Computed substitution energy and density of states near the Fermi level for a set of point defects in crystals that contain zirconium

The following data cover 9 point defects in crystals that contain zirconium. For each crystal they give the substitution energy and density of states near the Fermi level, calculated with PBEsol in Quantum ESPRESSO 7.5.

| crystal | crystal structure | defect | substitution energy (eV) | DOS within 0.4 eV of the Fermi level (states/eV per atom) |
|---|---|---|---|---|
| ZrHfCN | R3m | B-doped, cell of 32 atoms | 2.5 | 0.2 |
| ZrHf4N5 | R-3m | C-doped, cell of 30 atoms | 1.4 | 0.3 |
| ZrTa2C3 | P-3m1 | Hf-doped, cell of 24 atoms | −0.1 | 0.3 |
| Zr3CN2 | P-3m1 | Hf-doped, cell of 24 atoms | −0.1 | 0.3 |
| Zr2InC | P6_3/mmc | N-doped, cell of 32 atoms | −2.1 | 0.3 |
| Zr3HfN4 | C2/m | Se-doped, cell of 32 atoms | 4.4 | 0.3 |
| ZrWCS | P-6m2 | Te-doped, cell of 32 atoms | 2.8 | 0.4 |
| ZrZn2 | cubic Laves | Y-doped, cell of 24 atoms | 0.1 | 0.9 |
| Zr4Pd2O | Fd-3m | F-doped, cell of 28 atoms | 2.2 | 1.0 |

Across the table, the substitution energy is highest for Se-doped Zr3HfN4 and lowest for N-doped Zr2InC. The two values are 4.4 eV and −2.1 eV. Knowing the substitution energy of a crystal in this table says little about its density of states near the Fermi level. A mean substitution energy of 2.8 eV is found for the 3 crystals that contain hafnium. The other crystals give a mean of 0.5 eV.

Only neutral defects are treated. The reference for the exchanged atoms is the pure elements.